### Calculated minimum direct gaps of crystals that contain hafnium

The table lists the minimum direct gaps of 12 crystals that contain hafnium, as calculated with AM05 in ABINIT. The geometries used here were obtained from an earlier relaxation with r2SCAN. The mean atomic mass is not a calculated result. It follows directly from the chemical formula.

| crystal | mean atomic mass (u) | minimum direct gap (eV) |
|---|---|---|
| HfO2 (P4_2/nmc) | 70.2 | 4.71 |
| Sr2HfTiO6 (Amm2) | 49.8 | 3.09 |
| ZrHfSnO6 (P3m1) | 53.8 | 3.06 |
| HfTiPb2O6 (Amm2) | 73.7 | 2.80 |
| Hf2SiSnO8 (Imm2) | 52.6 | 2.59 |
| MgHfN2 (R-3m) | 57.7 | 2.28 |
| Sr2HfTiO6 (P4/mmm) | 49.8 | 2.11 |
| ZrHfTiO6 (P3m1) | 46.0 | 2.03 |
| Ba3HfTiO7 (I4mm) | 62.5 | 2.02 |
| HfTiPb3O7 (I4mm) | 80.0 | 1.76 |
| HfSiC2 (P3m1) | 57.6 | 1.33 |
| HfSnO4 (P4/mmm) | 60.2 | 0.95 |

No consistent tendency links the minimum direct gap to the mean atomic mass among the listed crystals. Of the listed crystals, HfO2 has the largest minimum direct gap, at 4.71 eV, and HfSnO4 the smallest, at 0.95 eV.

Calculations of this kind leave open whether all of these crystals can be made, and some of them exist only on paper.